## Volume per atom, band gap and density of crystals that contain oxygen

This table holds volume per atom, band gap and density for 11 crystals that contain oxygen. The values come from PBEsol calculations run in the unnamed code. Unlike the other columns, the mean atomic mass comes from the formula and was not calculated.

```
crystal       structure  mean atomic mass (u)  volume per atom (Å³)  band gap (eV)  density (g/cm³)
Mg4ZrGeO8           I-4                  27.8                12.968            3.1             3.56
MgZnO2             C2/c                  30.4                 9.531            2.2             5.30
TiNbGe2O8          C222                  34.5                11.532            0.0             4.97
Ti2SiPbO8          P3m1                  38.3                24.201            1.6             2.62
TiCd2SiO6         Fm-3m                  39.7                10.124            0.4             6.51
MgCd3SiSnO8         R3m                  45.5                12.208            0.9             6.18
HfTiO4       P2_12_12_1                  48.4                11.773            2.6             6.83
Ge2O          CdI2 type                  53.8                14.083            0.0             6.34
Sr2NbBiO6        P4/mmm                  57.3                14.988            0.0             6.35
HfPbO4           I4_1md                  74.9                13.292            0.7             9.36
Nd2PtO4            Fmmm                  78.2                14.186            0.0             9.16
```

The highest density in the table belongs to HfPbO4, at 9.36 g/cm³. At the other end is Ti2SiPbO8, with 2.62 g/cm³. The density and the mean atomic mass tend to rise together: a higher density usually comes with a higher mean atomic mass. The tendency does not hold for MgZnO2 and Ti2SiPbO8. The density of MgZnO2 is higher, at 5.30 g/cm³ against 2.62 g/cm³, but its mean atomic mass is lower: 30.4 u against 38.3 u. Ti2SiPbO8 has heavier atoms than MgZnO2, yet it is less dense. Each atom takes up 24.201 Å³, against 9.531 Å³ for MgZnO2, and that accounts for the difference. The same happens for TiCd2SiO6 and Ge2O. Although TiCd2SiO6 has the higher density of the two (6.51 g/cm³ for TiCd2SiO6, 6.34 g/cm³ for Ge2O), its mean atomic mass is lower, with 39.7 u against 53.8 u for Ge2O.

PBEsol band gaps are usually smaller than those found by measurement. Whether all of these crystals can be made is not something these calculations tell us, and some are known only on paper.